The table below gives the band gap and lattice parameter a of 11 crystals of space group Fmmm that contain sulfur, calculated with PBEsol in VASP 6.6.1.

```
crystal     band gap (eV)  a (Å)
Pb2TeS                0.0  7.656
W2S3O3                0.0  7.557
Mg2SeS                2.0  7.513
In2TeS                0.0  6.883
Cs2Pt3S4              1.5  6.417
Rb2Pt3S4              1.3  6.381
Cs2Pd3S4              1.3  6.265
Cs2Pd2PtS4            1.3  6.237
Rb2Pd3S4              1.1  6.222
Cs2PtSn2S4            0.0  5.954
Rb2Ni3S4              0.7  5.807
```

The lattice parameter a does not follow the band gap in any clear way here. The lattice parameter a increases steadily down the group in the series Rb2Ni3S4 5.807 Å, Rb2Pd3S4 6.222 Å, Rb2Pt3S4 6.381 Å.